**Computed distance to the site's neighbours, change in volume per atom and maximum gap near the Fermi level for point defects in crystals that contain sulfur**

Each of the 8 point defects in crystals that contain sulfur below is given with its distance to the site's neighbours, change in volume per atom and maximum gap near the Fermi level. These were calculated with r2SCAN in the unnamed code.

| crystal | crystal structure | defect | mean distance to neighbours (Å) | change in volume (%) | max. gap near the Fermi level (eV) |
|---|---|---|---|---|---|
| SnS2 | Fd-3m | 25% Si | 2.35 | −5.7 | 1.182 |
| ZnHgSeS | Pmm2 | I-doped, cell of 32 atoms | 2.94 | 3.0 | 0.467 |
| RbLuSO | R3m | Cl-doped, cell of 28 atoms | 2.76 | −0.3 | 2.787 |
| Cd2TeS | P3m1 | 25% Sb, +3% biaxial strain in the (0001) plane | 2.78 | 1.8 | 0.660 |
| Mg2Zn2SiGeS8 | C2/m | Li-doped, cell of 28 atoms | 2.51 | −0.3 | 0.226 |
| InS | Pnnm | Sn-doped, cell of 32 atoms | 2.68 | −1.0 | 0.994 |
| MgZn2CdS4 | P3m1 | Ga-doped, cell of 32 atoms | 2.43 | −0.4 | 2.113 |
| In2S3 | R-3c | Sb-doped, cell of 40 atoms | 2.84 | 2.0 | 0.349 |

The change in volume per atom and the distance to the site's neighbours tend to go together. A larger change in volume per atom usually comes with a larger distance to the site's neighbours. Compare Li-doped Mg2Zn2SiGeS8 and Sn-doped InS. The change in volume per atom is larger for Li-doped Mg2Zn2SiGeS8 (−0.3 %) than for Sn-doped InS (−1.0 %). The distance to the site's neighbours is smaller for Li-doped Mg2Zn2SiGeS8 (2.51 Å) than for Sn-doped InS (2.68 Å). The distance to the site's neighbours ranges from 2.35 Å for SnS2 with 25% Si to 2.94 Å for I-doped ZnHgSeS.